The table lists the maximum atomic spin moment, defect formation energy and outward shift of the neighbours of 6 point defects in crystals that contain oxygen, calculated with r2SCAN in the unnamed code.

```
crystal    crystal structure                               defect  max. spin moment of an atom (μB)  defect formation energy (eV)  mean outward shift of neighbours (Å)
Ba2TiRuO6             P4/mmm  Ru-on-Ti antisite, cell of 40 atoms                              1.17                         6.864                                  0.01
Ba2NbGaO6             P4/mmm         Ba vacancy, cell of 29 atoms                              0.34                         9.390                                  0.04
Ba2ZrSnO6             P4/mmm         Ba vacancy, cell of 29 atoms                              0.16                         9.887                                  0.09
LuScB2O6                 R-3         Sc vacancy, cell of 39 atoms                              0.23                        15.338                                  0.16
La3NbO7                 Cmcm         Nb vacancy, cell of 43 atoms                              0.86                        17.535                                  0.23
ThZrTiO6                  Cm         Th vacancy, cell of 35 atoms                              0.65                        19.291                                  0.23
```

The maximum atomic spin moment is largest for the Ru-on-Ti antisite in Ba2TiRuO6, at 1.17 μB, and smallest for the Ba vacancy in Ba2ZrSnO6, at 0.16 μB. The data give no clear link between the maximum atomic spin moment and the defect formation energy. Each defect is neutral, and its energy is taken with respect to the pure elements as the source or sink of atoms.